Calculations with r2SCAN in VASP 6.6.1 gave the maximum atomic spin moment and gap between filled and empty levels of 6 point defects in crystals that contain oxygen, which the table reports. The geometries had been relaxed with PBE+D3(BJ) before the present calculations.

\begin{tabular}{lrrrr}
\hline
crystal & crystal structure & defect & max. spin moment of an atom (μB) & gap between filled and empty levels (eV) \\
\hline
Hg2SiO4 & Fddd & Hg vacancy, cell of 27 atoms & 0.4 & 0.044 \\
CrO3 & Ama2 & Cl-doped, cell of 32 atoms & 1.0 & 1.283 \\
V2O5 & Pmmn & 12.5\% Sn & 0.8 & 1.550 \\
ZnPb3O4 & P4mm & 16.7\% In & 0.3 & 0.516 \\
Si3As2O9 & P6\_3/m & As vacancy, cell of 27 atoms & 0.8 & 0.703 \\
Bi2SeO5 & Aem2 & Sn-doped, cell of 32 atoms & 0.4 & 0.652 \\
\hline
\end{tabular}

The maximum atomic spin moment ranges from 0.3 μB for ZnPb3O4 with 16.7% In to 1.0 μB for Cl-doped CrO3. Crystals with a larger maximum atomic spin moment tend to have a larger gap between filled and empty levels. The Hg vacancy in Hg2SiO4 and ZnPb3O4 with 16.7% In depart from this tendency. The maximum atomic spin moment of the Hg vacancy in Hg2SiO4 is larger (0.4 μB against 0.3 μB), but its gap between filled and empty levels is smaller (0.044 eV against 0.516 eV).